## Computed outward shift of the neighbours and maximum shift of a host atom of point defects in crystals that contain germanium

For 11 point defects in crystals that contain germanium, we calculated the outward shift of the neighbours and maximum shift of a host atom with rev-vdW-DF2 in Quantum ESPRESSO, and the results are collected below.

```
crystal      crystal structure                                                       defect  mean outward shift of neighbours (Å)  max. shift of a host atom (Å)
Sc2Ge2Te5                P-3m1           Ge-on-Te antisite (next to 6 Ge), cell of 36 atoms                                 -0.27                          0.269
ScGe2SbTe5                P3m1                  Te vacancy (next to 3 Sb), cell of 35 atoms                                 -0.17                          0.172
AlGe2SbTe5                P3m1  Al-on-Te antisite (next to 3 Al and 3 Ge), cell of 36 atoms                                 -0.13                          0.214
GeBiSb3Te7                P3m1            Sb-on-Te antisite (site 7 of 7), cell of 36 atoms                                 -0.11                          0.114
GeSe                       R3m                          Ge-on-Se antisite, cell of 32 atoms                                 -0.06                          0.092
Ge2Bi2Te5                P-3m1                  Te vacancy (next to 6 Ge), cell of 35 atoms                                 -0.06                          0.159
Ge2SnTe2Se                P3m1         Ge vacancy (next to 3 Se and 3 Te), cell of 23 atoms                                 -0.01                          0.513
GaGe2SbTe5                P3m1                  Te vacancy (next to 6 Ge), cell of 35 atoms                                  0.02                          0.197
GeBiSbTe4                  R3m                          Te-on-Sb antisite, cell of 28 atoms                                  0.04                          0.089
GeSb2Te2Se2                R3m                   Te vacancy (3-fold site), cell of 27 atoms                                  0.21                          0.319
GeIBr                     P3m1                           I-on-Ge antisite, cell of 27 atoms                                  0.36                          0.477
```

The Ge vacancy in Ge2SnTe2Se has the largest maximum shift of a host atom in the table, at 0.513 Å, while the Te-on-Sb antisite in GeBiSbTe4 has the smallest maximum shift of a host atom, at 0.089 Å. Knowing the maximum shift of a host atom of a crystal in this table tells one little about its outward shift of the neighbours. Taking only the 3 crystals that contain bismuth, the mean maximum shift of a host atom is 0.121 Å. For the others it is 0.282 Å.